### Calculated densities of states near the Fermi level of crystals of two elements

Calculated densities of states near the Fermi level (method revPBE, code SIESTA) are tabulated for 9 crystals of two elements. Before these calculations, all structures were relaxed with LDA. The mean atomic mass is not a result of the calculations. It follows from the formula.

| crystal | mean atomic mass (u) | DOS within 0.2 eV of the Fermi level (states/eV per atom) |
|---|---|---|
| TiSi2 (Cmcm) | 34.7 | 0.255 |
| Na2Cl3 (R-3c) | 30.5 | 0.761 |
| Fe2Pd3 (R-3m) | 86.2 | 0.980 |
| GeC (rock salt) | 42.3 | 0.397 |
| Cu2Cl3 (R-3c) | 46.7 | 1.095 |
| Fe2Pt3 (R-3m) | 139.4 | 1.002 |
| VO2 (rutile) | 27.6 | 0.802 |
| Li2Cl3 (R-3c) | 24.0 | 1.018 |
| Au2Cl3 (R-3c) | 100.1 | 0.880 |

Density of states near the Fermi level and mean atomic mass show no consistent trend with respect to each other here. Of the entries, 4 contain chlorine. Their mean density of states near the Fermi level is 0.939 states/eV per atom, compared with 0.687 states/eV per atom for the remainder.

Fe2Pt3 and Li2Cl3 are close in density of states near the Fermi level, at 1.002 states/eV per atom and 1.018 states/eV per atom, yet their mean atomic mass differs markedly, 139.4 u for Fe2Pt3 and 24.0 u for Li2Cl3. The highest density of states near the Fermi level belongs to Cu2Cl3 and the lowest density of states near the Fermi level to TiSi2.